Using r2SCAN in GPAW, we obtained the maximum zone-centre phonon frequency without LO shift, minimum direct gap and minimum optical phonon frequency of 9 crystals of three elements. The table shows them.

```
crystal           max. phonon at Γ, no LO shift (cm⁻¹)  minimum direct gap (eV)  min. optical phonon at Γ (cm⁻¹)
GaAlP2 (P-4m2)                                  437.40                      2.0                              130
Rb2CaH4 (I4/mmm)                               1171.87                      3.8                               60
LiInSe2 (P-4m2)                                 340.99                      1.7                               62
B3As2P (Imm2)                                   780.37                      2.1                              191
AlB3Sb4 (Amm2)                                  584.02                      0.2                               49
CuAgSe (Cmcm)                                   217.49                      0.2                               19
Zn4TeSe3 (P-43m)                                200.51                      1.6                               68
Si4SnC5 (P3m1)                                  934.87                      2.7                              108
ZnCdTe2 (P-4m2)                                 168.95                      1.4                               46
```

Crystals with a larger minimum direct gap tend to have a higher maximum zone-centre phonon frequency without LO shift. Zn4TeSe3 and AlB3Sb4 go against this trend. The minimum direct gap of Zn4TeSe3 is larger (1.6 eV against 0.2 eV). Yet its maximum zone-centre phonon frequency without LO shift is lower: 200.51 cm⁻¹ against 584.02 cm⁻¹.